We calculated the density of states near the Fermi level, distance to the site's neighbours and change in volume per atom of 10 point defects in crystals that contain hafnium with PBEsol, using the unnamed plane-wave code. The results are collected in the table.

| crystal | crystal structure | defect | DOS within 0.4 eV of the Fermi level (states/eV per atom) | mean distance to neighbours (Å) | change in volume (%) |
|---|---|---|---|---|---|
| Hf5Te4 | I4/m | Cl-doped, cell of 27 atoms | 0.526 | 2.7683 | −1.4 |
| HfZn2 | cubic Laves | Nb-doped, cell of 24 atoms | 0.905 | 2.9977 | −1.1 |
| Hf2InN | P6_3/mmc | Nb-doped, cell of 32 atoms | 0.351 | 2.2257 | −0.6 |
| HfTi4N5 | R-3m | Ta-doped, cell of 40 atoms | 0.401 | 2.1824 | −0.5 |
| ZrHfN | Cmmm | O-doped, cell of 24 atoms | 0.462 | 2.2560 | −0.1 |
| HfTiGa2As2 | C2 | Nb-doped, cell of 36 atoms | 0.309 | 2.8307 | 0.1 |
| Zr2HfN3 | C2/m | 5.56% O | 0.327 | 2.3466 | 0.1 |
| Hf4TiN5 | I4/mmm | Zr-doped, cell of 50 atoms | 0.338 | 2.2501 | 0.1 |
| Zr2HfTi2N5 | Cm | B-doped, cell of 30 atoms | 0.361 | 2.2547 | 1.2 |
| Hf2CN | R-3m | 12.5% P | 0.238 | 2.4147 | 2.6 |

Crystals with a higher density of states near the Fermi level mostly have a smaller change in volume per atom. One exception is O-doped ZrHfN. Its density of states near the Fermi level is higher than that of Nb-doped Hf2InN (0.462 states/eV per atom against 0.351 states/eV per atom), and still its change in volume per atom, at −0.1 %, is larger than that of Nb-doped Hf2InN, at −0.6 %. B-doped Zr2HfTi2N5 and Nb-doped HfTiGa2As2 form a further exception. Of the two, B-doped Zr2HfTi2N5 has the higher density of states near the Fermi level, 0.361 states/eV per atom versus 0.309 states/eV per atom for Nb-doped HfTiGa2As2. Its change in volume per atom, however, is larger: 1.2 % for B-doped Zr2HfTi2N5 and 0.1 % for Nb-doped HfTiGa2As2. The 7 crystals that contain nitrogen have a mean density of states near the Fermi level of 0.354 states/eV per atom. For the others, the mean is 0.580 states/eV per atom. The density of states near the Fermi level ranges from 0.238 states/eV per atom for Hf2CN with 12.5% P to 0.905 states/eV per atom for Nb-doped HfZn2.